## Crystals that contain oxygen: minimum direct gaps

We calculated the minimum direct gaps of 10 crystals that contain oxygen. The method was PW91, and the program was FLEUR MaX-R8.1. Structural relaxation was done separately, using PBEsol. The column for mean atomic mass needs no calculation. The formula of each crystal determines it.

```
crystal           structure  mean atomic mass (u)  minimum direct gap (eV)
Si3GeO8                P2/m                 23.74                    3.893
TiO2                 rutile                 26.62                    1.877
Mg2ZnO3              I4/mmm                 27.00                    3.436
KNbO3      cubic perovskite                 36.00                    2.240
TiSnO4                 Cmmm                 38.43                    1.763
LaLuAl2O6             Fm-3m                 46.38                    3.319
Cu2O                  Pn-3m                 47.70                    0.599
Lu2Ti2O7              Fd-3m                 50.70                    2.550
ZrHfO4               I4_1/a                 55.62                    4.296
TaPbSbO6              F-43m                 67.32                    2.870
```

The minimum direct gap of ZrHfO4 is the largest in this set, at 4.296 eV. At the other end, Cu2O has a minimum direct gap of 0.599 eV. Minimum direct gap and mean atomic mass show no clear relation in this table.